### Computed distance to the site's neighbours and maximum gap near the Fermi level of calcium-doped crystals

Calculations with PBEsol in VASP give the distance to the site's neighbours and maximum gap near the Fermi level of 12 calcium-doped crystals. The table collects the results.

| crystal | crystal structure | defect | mean distance to neighbours (Å) | max. gap near the Fermi level (eV) |
|---|---|---|---|---|
| KLaF4 | Pmn2_1 | Ca-doped, cell of 24 atoms | 2.26 | 6.930 |
| ScAl3O6 | R3 | Ca-doped, cell of 40 atoms | 2.27 | 4.869 |
| Sc2AlGaO6 | R3 | Ca-doped, cell of 40 atoms | 2.30 | 4.592 |
| Sr3AlO4F | I4/mcm | Ca-doped, cell of 36 atoms | 2.80 | 4.202 |
| SrHfO3 | I4/mcm | Ca-doped, cell of 30 atoms | 2.67 | 4.129 |
| RbYO2 | R-3m | Ca-doped, cell of 28 atoms | 2.39 | 3.658 |
| LiC | Immm | Ca-doped, cell of 32 atoms | 2.52 | 2.821 |
| Sr2PH | P3m1 | Ca-doped, cell of 36 atoms | 2.88 | 1.488 |
| SnS2 | I4_1/amd | Ca-doped, cell of 24 atoms | 2.81 | 0.886 |
| CdSe | wurtzite | Ca-doped, cell of 36 atoms | 2.79 | 0.670 |
| Y3Sc2InN6 | P2/m | Ca-doped, cell of 24 atoms | 2.45 | 0.651 |
| K4CdAs2 | R-3m | Ca-doped, cell of 28 atoms | 3.62 | 0.548 |

The distance to the site's neighbours reaches its maximum for Ca-doped K4CdAs2 and its minimum for Ca-doped KLaF4. The two values are 3.62 Å and 2.26 Å. On the whole, the maximum gap near the Fermi level is smaller where the distance to the site's neighbours is larger. This is a tendency, not a law. Compare Ca-doped Sr3AlO4F and Ca-doped Y3Sc2InN6. The distance to the site's neighbours of Ca-doped Sr3AlO4F is larger, at 2.80 Å against 2.45 Å. Yet its maximum gap near the Fermi level is larger: 4.202 eV against 0.651 eV. Ca-doped Sr2PH and Ca-doped CdSe also run against the tendency. With 2.88 Å, the distance to the site's neighbours of Ca-doped Sr2PH is larger than the 2.79 Å of Ca-doped CdSe. The maximum gap near the Fermi level of Ca-doped Sr2PH, at 1.488 eV, is larger than that of Ca-doped CdSe, at 0.670 eV. In distance to the site's neighbours, Ca-doped Sr3AlO4F and Ca-doped SnS2 are nearly alike, at 2.80 Å and 2.81 Å. In maximum gap near the Fermi level they differ clearly, at 4.202 eV and 0.886 eV.